The table below lists the band gap and density of 9 crystals of space group I4/mmm, all of which were calculated with PBE+D3(BJ) in Quantum ESPRESSO.

```
crystal,band gap (eV),density (g/cm³)
K2MgF4,6.62,2.83
Rb2MgF4,6.42,3.90
SnCl4,1.11,3.20
BaSe2,0.98,5.10
SnBr4,0.17,4.58
CaSe2,0.16,4.36
Zn3Pb2P2O2,0.00,7.91
Ga5Te3S2,0.00,5.95
MgIn3,0.00,6.37
```

On the whole, the band gap is smaller where the density is higher, even if not every pair of crystals follows this pattern. An exception to the trend appears when BaSe2 is compared with CaSe2. The density of BaSe2, 5.10 g/cm³, is higher than that of CaSe2, 4.36 g/cm³, and still its band gap is larger, 0.98 eV against 0.16 eV. Of all the crystals listed, Zn3Pb2P2O2 shows the highest density (7.91 g/cm³) and K2MgF4 the lowest (2.83 g/cm³).

The band gaps obtained here with PBE+D3(BJ) are likely smaller than measured ones, as is usual for this method.